**Volume per atom and density of crystals with the diamond structure**

The following table contains calculated values of volume per atom and density for 9 crystals with the diamond structure. The calculations were carried out in the unnamed plane-wave code with BLYP.

\begin{tabular}{lrr}
\hline
crystal & volume per atom (Å³) & density (g/cm³) \\
\hline
Ta & 29.9 & 10.060 \\
Hf & 37.4 & 7.921 \\
Pb & 47.4 & 7.258 \\
Pd & 26.1 & 6.767 \\
Mo & 24.3 & 6.567 \\
Mn & 15.8 & 5.781 \\
Cu & 20.5 & 5.157 \\
P & 23.3 & 2.205 \\
Be & 15.4 & 0.974 \\
\hline
\end{tabular}

Of all crystals in the table, Pb has the largest volume per atom, 47.4 Å³, while Be has the smallest volume per atom, 15.4 Å³. A higher density mostly goes with a larger volume per atom in this table, but not in every case. Not all crystals follow the trend, as Ta and Pb show. The density is higher for Ta (10.060 g/cm³ versus 7.258 g/cm³), but the volume per atom of Ta, 29.9 Å³, is smaller than that of Pb, 47.4 Å³. To calculate a density, the mean atomic mass (in u) is divided by the volume per atom (in Å³), and the quotient is multiplied by 1.6605. The result is then in g/cm³.